Table of effective electron mass and band gap for crystals that contain hydrogen

The table lists the effective electron mass and band gap of 8 crystals that contain hydrogen, calculated with PBE in VASP. All crystal structures had first been relaxed with PBEsol, and the calculations start from these. The mean atomic mass in the table is fixed by the formula of each crystal, so no calculation is needed for it. The band gaps here come from PBE, which usually gives values below the measured ones.

```
crystal        structure  electron mass (mₑ)  mean atomic mass (u)  band gap (eV)
Li4HN             I4_1/a               0.483                  7.13           2.00
NaHO                Pbcm               0.435                 13.33           3.47
LiAsP3HO10            C2               0.853                 20.99           4.52
Mg3H2Cl4          I4/mmm               0.649                 24.08           3.80
KNaPdH4            I-4m2               0.615                 24.65           2.34
CdHClO            P6_3mc               0.312                 41.22           2.59
CdHBrO            P6_3mc               0.254                 52.33           1.69
Ba4AlGa3Si4H4       P3m1               0.300                 56.37           0.53
```

The band gap mostly follows the effective electron mass: crystals with a larger effective electron mass generally show a larger band gap. An exception can be seen in Li4HN and CdHClO. With an effective electron mass of 0.483 mₑ against 0.312 mₑ, Li4HN has the larger effective electron mass, and still its band gap is smaller: 2.00 eV against 2.59 eV for CdHClO. No crystal in the table has a band gap above that of LiAsP3HO10, which is 4.52 eV, and none has one below that of Ba4AlGa3Si4H4, which is 0.53 eV.